The values in this table are calculated degree of spin polarisation near the Fermi level, density of states near the Fermi level and net spin moment per atom for 17 crystals that contain aluminium, obtained with PBEsol as implemented in VASP. Structures used here come from an earlier relaxation with PBE. Mean atomic masses come from the formulas, not from the calculations.

| crystal | structure | degree of spin polarisation (%) | DOS within 0.2 eV of the Fermi level (states/eV per atom) | net moment per atom (μB) | mean atomic mass (u) |
|---|---|---|---|---|---|
| Y2TiAlO6 | Fm-3m | 47.59 | 0.4 | 0.06 | 35 |
| CrAl8W | C2/m | 7.00 | 0.4 | 0.09 | 45 |
| LaTiAl2O6 | P4/mmm | 99.92 | 0.2 | 0.10 | 34 |
| Al3CoN | R3m | 26.76 | 0.7 | 0.11 | 31 |
| AlInCuO4 | R3m | 80.96 | 0.4 | 0.14 | 38 |
| VAl2BiO6 | R3 | 100.00 | 0.5 | 0.20 | 41 |
| TiAl2Co | I4/mmm | 65.42 | 0.8 | 0.33 | 40 |
| AlFe | CsCl type | 76.30 | 1.1 | 0.36 | 41 |
| AlCoNi | half-Heusler | 65.86 | 1.6 | 0.36 | 48 |
| TiNbAl2Co4 | R-3m | 77.74 | 0.5 | 0.38 | 54 |
| Al2Co2Cu | R-3m | 53.04 | 1.1 | 0.42 | 47 |
| AlFe3Mo3Ge | Pm | 4.14 | 0.8 | 0.75 | 69 |
| Mn2AlAs | P2_1 | 22.38 | 0.6 | 0.97 | 53 |
| Mn2AlSb | P2_1 | 44.68 | 0.5 | 1.04 | 65 |
| MnAlNiPd | P4mm | 28.00 | 0.5 | 1.06 | 62 |
| MnAlCoSn | F-43m | 49.19 | 0.6 | 1.07 | 65 |
| MnAlCoCu | P4mm | 3.88 | 0.5 | 1.13 | 51 |

The largest net spin moment per atom in the table belongs to MnAlCoCu, at 1.13 μB, and the smallest to Y2TiAlO6, at 0.06 μB. A higher mean atomic mass is, as a rule, accompanied by a larger net spin moment per atom. AlFe3Mo3Ge departs from this pattern relative to MnAlCoCu. Its mean atomic mass is higher, 69 u against 51 u, while its net spin moment per atom is smaller, 0.75 μB against 1.13 μB. TiNbAl2Co4 and Mn2AlAs have nearly the same mean atomic mass, 54 u and 53 u, but clearly different net spin moments per atom, 0.38 μB and 0.97 μB. The 5 crystals that contain manganese have a mean net spin moment per atom of 1.05 μB, the others one of 0.28 μB.